### Data on crystals of space group I-42d that contain arsenic: lattice parameter a, Grüneisen parameter and longitudinal speed of sound

Below are the lattice parameter a, Grüneisen parameter and longitudinal speed of sound of 11 crystals of space group I-42d that contain arsenic. All values come from PET-OMAD-S calculations run in UPET 0.3.1.

```
crystal   a (Å)  Grüneisen parameter at 300 K  longitudinal speed of sound (km/s)
MgGeAs2  5.9617                         0.575                               4.593
BeSnAs2  5.5831                         0.621                               4.609
CdGeAs2  5.9456                         0.526                               4.104
Ga2AsP   5.5513                         0.475                               5.144
ZnSnAs2  5.8427                         0.692                               4.186
ZnGeAs2  5.6627                         0.838                               4.636
Al2AsP   5.5716                         0.430                               6.449
MgSnAs2  6.0862                         0.329                               4.154
CdSiAs2  5.8787                         0.799                               4.587
CdSnAs2  6.1037                         0.649                               3.918
ZnSiAs2  5.5930                         0.661                               5.235
```

Where the lattice parameter a is larger, the longitudinal speed of sound is mostly lower. MgGeAs2 departs from this pattern relative to ZnSnAs2. Its lattice parameter a is larger, 5.9617 Å against 5.8427 Å, while its longitudinal speed of sound is higher, 4.593 km/s against 4.186 km/s. Replacing one element with the next heavier one of its group raises the lattice parameter a each time: CdSiAs2 5.8787 Å, CdGeAs2 5.9456 Å, CdSnAs2 6.1037 Å. BeSnAs2 and Al2AsP have nearly the same lattice parameter a, 5.5831 Å and 5.5716 Å, but clearly different longitudinal speeds of sound, 4.609 km/s and 6.449 km/s. Of the crystals, 3 contain cadmium. Their mean lattice parameter a is 5.9760 Å, compared with 5.7315 Å for the remainder.